Point defects in crystals that contain tellurium and their calculated change in volume per atom and distance to the site's neighbours

Table 1 gives calculated values of change in volume per atom and distance to the site's neighbours for 7 point defects in crystals that contain tellurium. The calculations used PBEsol and were run in the unnamed plane-wave code.

```json
[
  {"crystal": "Cd5TeSeS3", "crystal structure": "R3m", "defect": "As-doped, cell of 40 atoms", "change in volume (%)": -1.4, "mean distance to neighbours (Å)": 2.561},
  {"crystal": "ZnTe", "crystal structure": "wurtzite", "defect": "25% Fe", "change in volume (%)": -1.8, "mean distance to neighbours (Å)": 2.582},
  {"crystal": "Cd4Te2SeS", "crystal structure": "Pm", "defect": "Sb-doped, cell of 32 atoms", "change in volume (%)": 1.7, "mean distance to neighbours (Å)": 2.739},
  {"crystal": "ZnCdTe2", "crystal structure": "P3m1", "defect": "Hg-doped, cell of 48 atoms", "change in volume (%)": 0.1, "mean distance to neighbours (Å)": 2.789},
  {"crystal": "HgTe", "crystal structure": "zinc blende", "defect": "Sc-doped, cell of 32 atoms", "change in volume (%)": 0.6, "mean distance to neighbours (Å)": 2.798},
  {"crystal": "ZnCd3HgTe5", "crystal structure": "Cm", "defect": "In-doped, cell of 30 atoms", "change in volume (%)": 1.2, "mean distance to neighbours (Å)": 2.854},
  {"crystal": "Zn2CdTe3", "crystal structure": "P6_3mc", "defect": "In-doped, cell of 36 atoms", "change in volume (%)": 2.2, "mean distance to neighbours (Å)": 2.887}
]
```

Where the distance to the site's neighbours is larger, the change in volume per atom is usually larger as well. The trend does not hold for Sc-doped HgTe relative to Sb-doped Cd4Te2SeS. The distance to the site's neighbours is larger for Sc-doped HgTe (2.798 Å) than for Sb-doped Cd4Te2SeS (2.739 Å). The change in volume per atom of Sc-doped HgTe (0.6 %) is nonetheless smaller than that of Sb-doped Cd4Te2SeS (1.7 %). Across the table, the change in volume per atom is largest for In-doped Zn2CdTe3 and smallest for ZnTe with 25% Fe. The two values are 2.2 % and -1.8 %.